The table lists band gap, lattice parameter c and effective electron mass for 7 crystals of space group P1 that contain sulfur. All values were calculated with HSE06 in the unnamed code.

```
crystal       band gap (eV)  c (Å)  electron mass (mₑ)
In2Cu2TeSeS2           0.46  8.232               0.102
InCuTeS                0.47  8.349               0.103
GaAg2BSe3S             2.11  6.440               0.159
AlTlCu2SeS3            1.18  6.767               0.172
Zn2HgS3                1.64  9.681               0.188
ZnGa2CdCu2S6           1.65  6.686               0.188
GaAg2BSeS3             2.55  6.259               0.201
```

At the top of the range in lattice parameter c stands Zn2HgS3 with 9.681 Å. At the bottom stands GaAg2BSeS3 with 6.259 Å. As a rule, the entries with a larger lattice parameter c are those with a smaller band gap. The trend does not hold for Zn2HgS3 and In2Cu2TeSeS2. Although the lattice parameter c of Zn2HgS3 is larger (9.681 Å versus 8.232 Å), its band gap is larger (1.64 eV versus 0.46 eV). For the 3 entries that contain gallium, the mean lattice parameter c comes to 6.462 Å, while the rest come to 8.257 Å.